Density and formation energy in a set of crystals that contain aluminium

For 13 crystals that contain aluminium, the table lists the density and formation energy as computed with HSE06. I ran all calculations in the unnamed plane-wave code.

```
crystal      structure  density (g/cm³)  formation energy (eV/atom)
AlN           P4_2/mnm             3.15                     −1.4762
Al2CuPt3        P4/mmm            13.89                     −0.9293
Al4Ni3Rh        P4/mmm             6.62                     −0.8524
Ga3AlN4           Amm2             5.22                     −0.7446
Al3Ni2           P-3m1             4.88                     −0.6774
Li2Al3AgTe6       P31m             5.05                     −0.5983
Al5Pt           I4/mcm             5.43                     −0.5214
AlGaIn2N4          R3m             6.05                     −0.3651
Al5InSb6          C222             4.49                     −0.2749
Ta4Al3          P6/mmm            11.54                     −0.2660
AlIn3P3N          P3m1             4.59                     −0.2014
AlGa3Bi3P         Pmm2             6.47                     −0.1036
AlGaPN           I-4m2             4.58                      0.1218
```

I find no clear relation between the formation energy and the density in this set. The mean formation energy is −0.0611 eV/atom for the 3 crystals that contain phosphorus and −0.6706 eV/atom for those that do not. Calculations of this type leave open whether each crystal can be made. Several of them are known only on paper.